Films with (11-20) faces that contain bismuth: surface energy and mean nearest-neighbour distance

We calculate the surface energy and mean nearest-neighbour distance of 13 films with (11-20) faces that contain bismuth. We use PET-MAD-S 1.6 and run the calculations in UPET 0.3.1. The table below shows the results.

```
crystal            crystal structure    film  surface energy (J/m²)  mean nearest-neighbour distance (Å)
YBiO3(11-20)                    P3m1   3.8 Å                  0.644                               2.1437
GaInBiAs(11-20)                  R3m   4.5 Å                  0.392                               2.5424
CdSnBiP(11-20)                   R3m   8.9 Å                  0.484                               2.5997
Zr2Rh2BiSb(11-20)                R3m   9.0 Å                  1.585                               2.6477
ZnSiBi2(11-20)                   R3m   9.0 Å                  0.403                               2.6689
CuAuSnBi(11-20)                 P3m1   8.9 Å                  0.690                               2.6776
PdBi(11-20)                NiAs type   4.3 Å                  0.636                               2.6943
GaInBiSb(11-20)                  R3m   9.1 Å                  0.375                               2.7377
CdSnBiSb(11-20)                  R3m   9.4 Å                  0.422                               2.8155
Ba2Ag2BiP(11-20)               P-6m2   7.1 Å                  0.691                               2.8225
TlBiTeSe(11-20)                  R3m   6.6 Å                  0.463                               2.8345
InAu2Bi(11-20)                 P-6m2   8.8 Å                  0.623                               2.8430
In2Bi(11-20)                   P-6m2  10.9 Å                  0.288                               3.1894
```

The mean nearest-neighbour distance ranges from 2.1437 Å for YBiO3(11-20) to 3.1894 Å for In2Bi(11-20). Compare the mean nearest-neighbour distance with the surface energy. No clear trend links them in this set. Compare Zr2Rh2BiSb(11-20) with ZnSiBi2(11-20). The mean nearest-neighbour distance is almost equal (2.6477 Å and 2.6689 Å). The surface energy is not (1.585 J/m² and 0.403 J/m²).